We ran rev-vdW-DF2 in CP2K on 10 crystals of space group P-6m2. What came out is the formation energy and density of states near the Fermi level you see in the table. The mean atomic mass is here for reference. It's fixed by the formula, not computed.

| crystal | formation energy (eV/atom) | mean atomic mass (u) | DOS within 0.2 eV of the Fermi level (states/eV per atom) |
|---|---|---|---|
| TaSbAs2F2 | -0.727 | 81.8 | 0.28 |
| NbMoTe2Se2 | -0.524 | 100.3 | 0.59 |
| Rb2HfCdSe4 | -0.805 | 97.2 | 0.54 |
| MoSnTe2Se2 | -0.106 | 104.6 | 0.26 |
| TaMoS4 | -1.186 | 67.5 | 0.39 |
| NbMoS4 | -1.175 | 52.8 | 0.44 |
| NbSbAs2F2 | -0.754 | 67.1 | 0.34 |
| TaInSe4 | -0.416 | 101.9 | 0.81 |
| TaTlSe4 | -0.222 | 116.9 | 0.84 |
| ReMoTe2S2 | -0.261 | 100.2 | 0.31 |

Put the mean atomic mass next to the formation energy. Mostly, when one goes up, so does the other. The trend isn't perfect. Compare NbMoTe2Se2 with ReMoTe2S2. Mean atomic mass: 100.3 u and 100.2 u. Formation energy: -0.524 eV/atom and -0.261 eV/atom. So NbMoTe2Se2 has the higher mean atomic mass, but its formation energy is lower. Which crystal has the highest formation energy? That's MoSnTe2Se2, at -0.106 eV/atom. The lowest belongs to TaMoS4, at -1.186 eV/atom. Now group them. Crystals that contain tellurium: 3 of them, mean formation energy -0.297 eV/atom. All the others: mean formation energy -0.755 eV/atom.